### Minimum direct gaps across a set of crystals that contain titanium

For this exercise we calculated the minimum direct gaps of 14 crystals that contain titanium with r2SCAN+rVV10, using VASP, and collected the results in the table. We did not relax the structures again, since they had already been relaxed with PBE+D3(BJ). The mean atomic mass is included for comparison. It is taken from the formula and does not depend on the calculations.

\begin{tabular}{lrr}
\hline
crystal & mean atomic mass (u) & minimum direct gap (eV) \\
\hline
HfTiSn3Se5S5 (P3m1) & 75.8 & 0.304 \\
TiPb2S6 (P-3m1) & 72.7 & 0.519 \\
TiSn2Se3S3 (P3m1) & 68.7 & 0.559 \\
Hf2TiS6 (P-3m1) & 66.4 & 0.621 \\
TiSn2Se2S4 (P-3m1) & 63.5 & 0.478 \\
ZrHf2TiS8 (P2/m) & 62.7 & 0.541 \\
TiSn2S6 (P-3m1) & 53.1 & 0.798 \\
HfTiO4 (P-3m1) & 48.4 & 2.856 \\
TiBrN (Pmmn) & 47.3 & 0.864 \\
TiCu2P2Cl2 (Fmm2) & 44.0 & 0.673 \\
HfTiGe2O8 (Pmm2) & 41.6 & 2.625 \\
ZrHfTi2O8 (Pmm2) & 41.1 & 2.639 \\
TiCl4 (P2/c) & 37.9 & 2.735 \\
ZrTiO4 (P-3m1) & 33.8 & 2.795 \\
\hline
\end{tabular}

Of the crystals in the table, HfTiO4 has the largest minimum direct gap, 2.856 eV, and HfTiSn3Se5S5 has the smallest, 0.304 eV. Crystals with a higher mean atomic mass mostly have a smaller minimum direct gap, although this is a tendency rather than a strict rule. HfTiO4 and HfTiGe2O8 go against this. The mean atomic mass is higher for HfTiO4 (48.4 u) than for HfTiGe2O8 (41.6 u), whereas the minimum direct gap of HfTiO4, 2.856 eV, is larger than that of HfTiGe2O8, 2.625 eV. The 4 crystals that contain oxygen have a mean minimum direct gap of 2.729 eV, the others one of 0.809 eV.